### Electron affinity and minimum direct gap in films with (11-20) faces from calculations

I calculated the electron affinity and minimum direct gap of 9 films with (11-20) faces with HSE06@PBE. The program used was GPAW. The results are collected in the table. The atomic positions and cells were relaxed with PBE beforehand.

```
crystal,crystal structure,film,electron affinity (eV),minimum direct gap (eV)
BaSrF4(11-20),R-3m,4.3 Å,0.962,7.73
LiAlO2(11-20),R-3m,7.1 Å,2.114,4.90
La2WO6(11-20),R-3,9.6 Å,2.203,4.79
AlBN2(11-20),–,"7 Å, N at the surface",2.174,3.68
Al3B3PN5(11-20),–,"9 Å, P at the surface",3.272,3.07
ZnSe(11-20),wurtzite,8.1 Å,3.561,2.99
BaPbSeS(11-20),R3m,9.0 Å,1.956,2.74
Zn2CdSe3(11-20),P3m1,8.3 Å,3.925,2.46
GaAlAs2(11-20),P3m1,6.1 Å,4.220,1.63
```

When the minimum direct gap is larger, the electron affinity is usually smaller. The trend does not hold for La2WO6(11-20) and BaPbSeS(11-20). La2WO6(11-20) has a minimum direct gap of 4.79 eV, while BaPbSeS(11-20) has 2.74 eV. However, La2WO6(11-20) has an electron affinity of 2.203 eV, which is larger than the 1.956 eV of BaPbSeS(11-20). The largest electron affinity in the table belongs to GaAlAs2(11-20) (4.220 eV). The smallest electron affinity belongs to BaSrF4(11-20) (0.962 eV).